For 13 crystals that contain oxygen we calculated the minimum direct gaps with LDA+U, using VASP. The results are collected in the table below. The crystal structures used in these calculations had previously been relaxed with r2SCAN. The mean atomic mass is not a calculated quantity but follows directly from the chemical formula.

```
crystal             mean atomic mass (u)  minimum direct gap (eV)
SrTiO3 (R-3)                        36.7                      4.1
BaTiO3 (R-3)                        46.6                      4.0
ZrHfTi2O8 (P422)                    41.1                      3.4
Ba2TiSnO6 (Fm-3m)                   53.7                      3.0
ZrHfSn2O8 (P422)                    52.9                      2.9
CdWPb2O6 (Imm2)                     80.7                      2.9
SrZnO2 (Cmcm)                       46.2                      2.5
Ba2CaTi3O9 (P-3m1)                  40.2                      2.5
HfSiGe2O8 (C2/m)                    40.0                      2.4
HfSiSn2O8 (C2/m)                    47.7                      2.4
TiWO5 (I4mm)                        44.5                      0.8
MnRh2O4 (spinel)                    46.4                      0.8
CdRh2O4 (spinel)                    54.6                      0.7
```

We find no evident correlation between the minimum direct gap and the mean atomic mass across these crystals.